This table contains 14 crystals that contain oxygen with their minimum direct gaps, calculated with HSE06 in VASP 6.6.1. Before the property calculations, each structure was relaxed with PBEsol. The mean atomic mass is not a calculated result. It follows from the chemical formula.

| crystal | structure | minimum direct gap (eV) | mean atomic mass (u) |
|---|---|---|---|
| Ca2TiSnO6 | P4/mmm | 3.96 | 34 |
| Sc2AlGaO6 | R3 | 6.61 | 28 |
| SrCrO4 | I4_1/amd | 3.77 | 34 |
| Ba2ZrTiO6 | P4mm | 4.00 | 51 |
| YAsO4 | I4_1/a | 5.80 | 38 |
| Li4GeO4 | Cmcm | 6.13 | 18 |
| LiCr4BiO8 | I-4m2 | 3.43 | 39 |
| WO3 | P-42_1m | 2.32 | 58 |
| SrZrO3 | I4/mcm | 5.37 | 45 |
| SrCaSn2O6 | Fm-3m | 3.39 | 46 |
| HfTi2Pb3O9 | P4mm | 3.28 | 69 |
| Li4ZrO4 | Cmcm | 6.36 | 20 |
| Sc2Si2O7 | C2/m | 6.65 | 23 |
| Cu2O | R-3m | 2.66 | 48 |

Among the crystals listed, minimum direct gap is largest for Sc2Si2O7 and smallest for WO3, with 6.65 eV and 2.32 eV respectively. Crystals with a larger minimum direct gap tend to have a lower mean atomic mass. Ba2ZrTiO6 and LiCr4BiO8 do not follow this tendency. The minimum direct gap of Ba2ZrTiO6 is larger (4.00 eV vs. 3.43 eV), yet its mean atomic mass is higher than that of LiCr4BiO8 (51 u vs. 39 u).